This data set holds 15 titanium vacancies with their outward shift of the neighbours, density of states near the Fermi level and maximum shift of a host atom, all calculated with r2SCAN using VASP 6.6.1.

| crystal | crystal structure | defect | mean outward shift of neighbours (Å) | DOS within 0.4 eV of the Fermi level (states/eV per atom) | max. shift of a host atom (Å) |
|---|---|---|---|---|---|
| Ti3Ir | Pm-3n | Ti vacancy, cell of 31 atoms | -0.026 | 1.215 | 0.418 |
| Ti2Ag2SiGe | Pmn2_1 | Ti vacancy (7-fold site), cell of 23 atoms | -0.029 | 0.629 | 0.133 |
| TiRuO4 | P-42_1m | Ti vacancy, cell of 23 atoms | 0.164 | 0.578 | 0.251 |
| Ti8C5 | R-3m | Ti vacancy (3-fold site), cell of 25 atoms | 0.086 | 0.567 | 0.086 |
| Ti3IrSi4 | Pm | Ti vacancy (site 2 of 3), cell of 31 atoms | -0.110 | 0.471 | 0.162 |
| TiSb2 | I4/mcm | Ti vacancy, cell of 23 atoms | 0.028 | 0.442 | 0.092 |
| TiN | rock salt | Ti vacancy, cell of 31 atoms | 0.048 | 0.412 | 0.067 |
| Ti4MoN5 | C2/m | Ti vacancy (site 1 of 2), cell of 29 atoms | 0.076 | 0.321 | 0.217 |
| Ti5CN4 | C2/m | Ti vacancy (next to 2 C and 4 N), cell of 29 atoms | 0.078 | 0.287 | 0.107 |
| Zr2Ti2CN3 | R3m | Ti vacancy (next to 6 N), cell of 31 atoms | 0.115 | 0.268 | 0.125 |
| Zr2TiN3 | I4/mmm | Ti vacancy, cell of 29 atoms | 0.117 | 0.266 | 0.153 |
| Hf3TiC4 | Pmmm | Ti vacancy, cell of 31 atoms | 0.131 | 0.236 | 0.167 |
| HfTi2NbSi8 | Pm | Ti vacancy (site 1 of 2), cell of 23 atoms | -0.081 | 0.231 | 0.130 |
| TiC | P6_3/mmc | Ti vacancy, cell of 31 atoms | 0.107 | 0.230 | 0.124 |
| HfTiB4 | P6/mmm | Ti vacancy, cell of 23 atoms | -0.003 | 0.159 | 0.021 |

The outward shift of the neighbours was largest for the Ti vacancy in TiRuO4 and smallest for the Ti vacancy in Ti3IrSi4, with values of 0.164 Å and -0.110 Å. In this set, the outward shift of the neighbours did not follow the density of states near the Fermi level in any clear way. The 3 crystals that contain silicon had a mean outward shift of the neighbours of -0.073 Å, the others one of 0.077 Å. With almost equal densities of states near the Fermi level, 0.231 states/eV per atom for the Ti vacancy in HfTi2NbSi8 and 0.230 states/eV per atom for the Ti vacancy in TiC, the two crystals still differed clearly in outward shift of the neighbours: -0.081 Å against 0.107 Å.